We calculate the minimum direct gap and effective electron mass of 11 crystals of four elements. We use HSE06 and run the calculations in the unnamed code. The table below shows the results. We take the structures as relaxed with r2SCAN.

| crystal | minimum direct gap (eV) | electron mass (mₑ) |
|---|---|---|
| AlGa2In2As5 (I-4m2) | 1.092 | 0.063 |
| GaIn2Cu3O6 (C2/m) | 1.860 | 0.454 |
| BeAg2SnSe4 (I-4) | 1.418 | 0.144 |
| La2MgHfO6 (R-3) | 6.340 | 1.523 |
| GaAuSnS4 (I-4) | 1.878 | 0.210 |
| ScIn2Cu3O6 (C2/m) | 2.417 | 0.577 |
| GaIn4As2P3 (Imm2) | 0.956 | 0.064 |
| Al5AsP3N (R3m) | 0.711 | 0.233 |
| Cd2Ge2Sb3P (C2) | 0.355 | 0.031 |
| MgPb2Te2Se (I4/mmm) | 1.540 | 0.201 |
| Hf2InPt2Sb (I-42d) | 1.181 | 0.644 |

At the top of the effective electron mass scale stands La2MgHfO6, with 1.523 mₑ. At the bottom stands Cd2Ge2Sb3P, with 0.031 mₑ. As a rule, a larger minimum direct gap comes with a larger effective electron mass. The rule is a tendency, not a law.

An exception is GaAuSnS4 against Hf2InPt2Sb. Its minimum direct gap is larger (1.878 eV against 1.181 eV), yet its effective electron mass is smaller (0.210 mₑ against 0.644 mₑ). The mean effective electron mass is 0.851 mₑ for the 3 crystals that contain oxygen and 0.199 mₑ for all others.

Calculations like these leave open whether each crystal can actually be made. A few may exist only on paper.